**Table of distance to the site's neighbours and change in volume per atom for point defects in crystals that contain tellurium**

The table below gives the distance to the site's neighbours and change in volume per atom for 12 point defects in crystals that contain tellurium, all of them calculated with PBE in GPAW.

| crystal | crystal structure | defect | mean distance to neighbours (Å) | change in volume (%) |
|---|---|---|---|---|
| Bi2TeO2 | I4/mmm | 25% P | 2.60 | 10.427 |
| Mg2ZnCd3Te6 | C222 | Bi-doped, cell of 24 atoms | 3.11 | 2.583 |
| Sn2TeSe | R-3m | Cl-doped, cell of 28 atoms | 3.20 | 2.216 |
| Mg3PbTe2Se2 | R3m | Ag-doped, cell of 32 atoms | 2.92 | 0.031 |
| PbTe | rock salt | Ge-doped, cell of 32 atoms | 3.17 | -0.592 |
| CdTe | zinc blende | Ag-doped, cell of 32 atoms | 2.79 | -0.835 |
| Ge2SnTe3 | Cm | In-doped, cell of 24 atoms | 3.18 | -1.443 |
| Ge2TeS | Pm | 12.5% Sb | 2.92 | -1.899 |
| GaAuTe2 | P3m1 | 25% Zn | 2.74 | -1.913 |
| SnPb2TeS2 | P3m1 | F-doped, cell of 24 atoms | 3.02 | -2.021 |
| Ca3TeC | Pm-3m | 25% As | 3.46 | -2.266 |
| SnPbTeS | R3m | 25% Ga | 2.95 | -2.378 |

I find the largest change in volume per atom for Bi2TeO2 with 25% P (10.427 %) and the smallest change in volume per atom for SnPbTeS with 25% Ga (-2.378 %). Across this set, the change in volume per atom does not follow the distance to the site's neighbours in any clear way.